### Crystals that contain phosphorus: density, formation energy and mean nearest-neighbour distance

For 16 crystals that contain phosphorus, the density, formation energy and mean nearest-neighbour distance given here were calculated with PBEsol, using VASP.

| crystal | density (g/cm³) | formation energy (eV/atom) | mean nearest-neighbour distance (Å) |
|---|---|---|---|
| ZrCoP2 (P4/nmm) | 6.32 | -1.07 | 2.42 |
| ThP2C (R-3m) | 7.75 | -0.07 | 1.99 |
| Ca2SnPBr3 (P4/mmm) | 3.90 | -1.41 | 2.91 |
| TaWMo4P6 (Pmm2) | 8.99 | -0.75 | 2.44 |
| Mg3As2P4 (P-43m) | 2.88 | -0.09 | 2.51 |
| VPO5 (P4/n) | 3.35 | -2.33 | 1.55 |
| Ga5Sb3P2 (Imm2) | 5.19 | -0.19 | 2.45 |
| Al3SbPN (P3m1) | 3.63 | -0.28 | 2.18 |
| YScAl2P4 (R-3m) | 3.61 | -0.91 | 2.57 |
| Al5P3N2 (Imm2) | 2.72 | -0.74 | 2.08 |
| Ga2In2AsP3 (Fmm2) | 4.79 | -0.27 | 2.43 |
| Li4Mn4As3P (P4mm) | 4.63 | -0.51 | 2.48 |
| TaNbP4 (Cm) | 7.06 | -0.78 | 2.45 |
| TaPO (C2/m) | 6.64 | -1.27 | 2.07 |
| SiPbP2 (P3m1) | 4.73 | 0.06 | 2.35 |
| TaPO (P2_1/c) | 9.03 | -1.45 | 2.18 |

No consistent relation between the formation energy and the mean nearest-neighbour distance can be seen in these data. At the upper end of the formation energy values stands SiPbP2, with 0.06 eV/atom. At the lower end stands VPO5, with -2.33 eV/atom. Of the crystals listed, 3 contain oxygen. Their formation energy averages -1.68 eV/atom, while the remaining crystals average -0.54 eV/atom.